Listed below are the minimum direct gap and effective electron mass of 17 crystals that contain zinc. All values were calculated with mBJ in VASP. Before the calculations, each structure was relaxed with r2SCAN.

| crystal | structure | minimum direct gap (eV) | electron mass (mₑ) |
|---|---|---|---|
| Zn4Te2SeS | Pmm2 | 2.2 | 0.219 |
| ZnHgSe2 | Pmn2_1 | 1.1 | 0.123 |
| Zn2PHS5 | P-1 | 3.2 | 1.508 |
| Zn2BeSeS2 | I-4m2 | 3.8 | 0.266 |
| ZnHgTeSe | P3m1 | 0.5 | 0.093 |
| ZnCO3 | R-3c | 6.7 | 0.886 |
| Mg4ZnCdO6 | P-3m1 | 3.7 | 0.649 |
| Zn3BeSeS3 | R3m | 3.7 | 0.337 |
| Zn4CdS5 | R3m | 3.1 | 0.289 |
| Mg3Zn3Al4N8 | C2 | 3.3 | 0.287 |
| ZnHgTeS | P3m1 | 0.4 | 0.103 |
| ZnGeAs2 | I-42d | 1.1 | 0.082 |
| Zn2Pb3Te4Se | C2/m | 0.9 | 0.280 |
| Ca3ZnSe4 | Pm-3m | 0.5 | 0.111 |
| ZnCS3 | R-3c | 1.9 | 0.575 |
| Zn4Si3GeN8 | P-4 | 4.0 | 0.331 |
| Zn5Se2S3 | R3m | 3.0 | 0.241 |

In general, the effective electron mass is larger for crystals whose minimum direct gap is larger. Against this tendency, Zn2BeSeS2 has a larger minimum direct gap than ZnCS3 (3.8 eV and 1.9 eV) and still a smaller effective electron mass (0.266 mₑ and 0.575 mₑ). The 3 crystals that contain mercury have a mean effective electron mass of 0.106 mₑ, the others one of 0.433 mₑ. Among these crystals, Zn2PHS5 has the largest effective electron mass, at 1.508 mₑ, and ZnGeAs2 the smallest effective electron mass, at 0.082 mₑ.